Lattice parameter a and density of crystals of space group P-6m2 that contain selenium

Calculations with r2SCAN+D3(BJ) in VASP give the lattice parameter a and density of the 12 crystals of space group P-6m2 that contain selenium listed here. The mean atomic mass in the table is not a result of the calculations but follows directly from the chemical formula.

| crystal | mean atomic mass (u) | a (Å) | density (g/cm³) |
|---|---|---|---|
| NbSe2 | 84 | 3.458 | 6.4 |
| TaTlSe4 | 117 | 3.564 | 8.0 |
| TaInSe4 | 102 | 3.544 | 7.1 |
| GaInTeSe | 98 | 4.045 | 5.4 |
| AlSe | 53 | 3.740 | 3.5 |
| YNbTe2Se2 | 99 | 3.909 | 6.0 |
| NbWSe4 | 99 | 3.376 | 7.7 |
| YTaSe4 | 98 | 3.586 | 6.5 |
| InSe | 97 | 4.023 | 5.4 |
| TaNbW2Se8 | 106 | 3.375 | 8.3 |
| In4Se3S | 91 | 3.984 | 5.2 |
| NbPtSe2S2 | 85 | 3.423 | 7.1 |

There is a tendency for the lattice parameter a to be smaller where the density is higher. TaTlSe4 and NbPtSe2S2 go against this tendency. The density of TaTlSe4 is higher (8.0 g/cm³ against 7.1 g/cm³), while its lattice parameter a is larger: 3.564 Å against 3.423 Å. The lattice parameter a ranges from 3.375 Å for TaNbW2Se8 to 4.045 Å for GaInTeSe.